**Transverse speed of sound, lattice parameter b and shear modulus of crystals of space group P1**

Here we compare transverse speed of sound, lattice parameter b and shear modulus for 15 crystals of space group P1. The values come from calculations with Stillinger-Weber, run in LAMMPS.

| crystal | transverse speed of sound (km/s) | b (Å) | shear modulus (GPa) |
|---|---|---|---|
| Zn2HgTe3 | 1.4 | 7.5719 | 14 |
| CdHg4Te4Se | 1.5 | 7.8320 | 16 |
| ZnCd2Hg3Te6 | 1.6 | 7.8430 | 17 |
| Cd5Hg3Te6SeS | 1.7 | 8.9134 | 20 |
| Cd4HgTe4Se | 1.8 | 7.8419 | 20 |
| Zn3CdHg2S6 | 2.1 | 6.8926 | 25 |
| Zn3Cd3Te4SeS | 2.1 | 8.6106 | 26 |
| Zn3Cd2HgS6 | 2.4 | 6.8883 | 29 |
| Zn2CdHgS4 | 2.3 | 7.9539 | 29 |
| ZnCd8Hg3Se10S2 | 2.2 | 8.4739 | 29 |
| ZnCd6HgSe8 | 2.2 | 7.3618 | 30 |
| Zn4Cd6Te3SeS6 | 2.5 | 8.3305 | 32 |
| ZnCd2HgS4 | 2.4 | 7.7450 | 32 |
| Zn4Te2SeS | 2.5 | 8.2790 | 33 |
| Cd12TeSeS10 | 2.7 | 8.3437 | 38 |

In this table, shear modulus and lattice parameter b show no clear relation. At the top of the range is Cd5Hg3Te6SeS, with the largest lattice parameter b: 8.9134 Å. At the bottom is Zn3Cd2HgS6, with 6.8883 Å.